Below are the outward shift of the neighbours and maximum shift of a host atom for 11 point defects in crystals that contain arsenic. All values are my own calculations, done with PBEsol in GPAW.

<table>
<tr><th>crystal</th><th>crystal structure</th><th>defect</th><th>mean outward shift of neighbours (Å)</th><th>max. shift of a host atom (Å)</th></tr>
<tr><td>Ga3AlAs4</td><td>Pmm2</td><td>Al-on-Ga antisite (site 2 of 2), cell of 32 atoms</td><td>−0.005</td><td>0.01</td></tr>
<tr><td>Ga3InAs4</td><td>R3m</td><td>As-on-In antisite, cell of 32 atoms</td><td>−0.002</td><td>0.04</td></tr>
<tr><td>AlAs</td><td>zinc blende</td><td>Al-on-As antisite, cell of 54 atoms</td><td>0.090</td><td>0.09</td></tr>
<tr><td>Si3As4</td><td>P-43m</td><td>Si-on-As antisite, cell of 56 atoms</td><td>−0.056</td><td>0.10</td></tr>
<tr><td>As</td><td>R-3m</td><td>As vacancy, cell of 31 atoms</td><td>−0.121</td><td>0.12</td></tr>
<tr><td>AlGa5As6</td><td>P3m1</td><td>As-on-Ga antisite (site 4 of 5), cell of 36 atoms</td><td>0.118</td><td>0.14</td></tr>
<tr><td>KSn2AsBr2</td><td>P-6m2</td><td>As-on-Br antisite, cell of 24 atoms</td><td>−0.141</td><td>0.27</td></tr>
<tr><td>InAs</td><td>zinc blende</td><td>In vacancy, cell of 31 atoms</td><td>−0.410</td><td>0.41</td></tr>
<tr><td>In5SbAs3P</td><td>Cm</td><td>In vacancy (site 4 of 5), cell of 29 atoms</td><td>−0.473</td><td>1.00</td></tr>
<tr><td>Ga4SbAs3</td><td>Amm2</td><td>As vacancy (site 1 of 2), cell of 31 atoms</td><td>−0.205</td><td>1.05</td></tr>
<tr><td>AlGa3Sb3As</td><td>R3m</td><td>As vacancy, cell of 31 atoms</td><td>−0.547</td><td>2.11</td></tr>
</table>

The As-on-Ga antisite in AlGa5As6 has the largest outward shift of the neighbours in the table, 0.118 Å, and the As vacancy in AlGa3Sb3As has the smallest outward shift of the neighbours, −0.547 Å. Sorting by maximum shift of a host atom roughly reverses the order by outward shift of the neighbours, since larger maximum shifts of a host atom tend to come with smaller outward shifts of the neighbours. An exception is the As-on-Ga antisite in AlGa5As6: its maximum shift of a host atom is larger than that of the Al-on-Ga antisite in Ga3AlAs4 (0.14 Å against 0.01 Å), yet its outward shift of the neighbours is larger (0.118 Å against −0.005 Å).